Effective electron mass, effective hole mass and band gap across a set of crystals of space group P3m1

For 10 crystals of space group P3m1, the table gives the effective electron mass, effective hole mass and band gap obtained from r2SCAN calculations in VASP 6.6.1. Before these calculations, all structures were relaxed with PBE. These results do not show whether each crystal can be made. Some are known only on paper.

```
crystal	electron mass (mₑ)	hole mass (mₑ)	band gap (eV)
YGa2N3	0.2	2.4	1.774
LaScO3	1.0	1.9	3.913
GdScO3	1.0	1.0	3.871
Sc2AlInN4	0.3	0.8	2.316
ScGaBN3	0.9	0.7	2.500
AlInBN3	0.3	0.7	0.424
LuBiO3	0.4	0.6	2.350
Na3Li3As2	0.2	0.4	1.231
Mn3CdSe4	0.1	0.3	0.848
Al3SbAs2	0.1	0.2	1.046
```

Where the effective electron mass is larger, the band gap is usually larger too. With an effective electron mass of 0.3 mₑ, AlInBN3 exceeds YGa2N3 (0.2 mₑ) in this respect, yet the band gap of AlInBN3, 0.424 eV, is smaller than that of YGa2N3, 1.774 eV. Averaged over the 4 crystals that contain scandium, the effective electron mass comes to 0.8 mₑ. For the others the mean is 0.2 mₑ.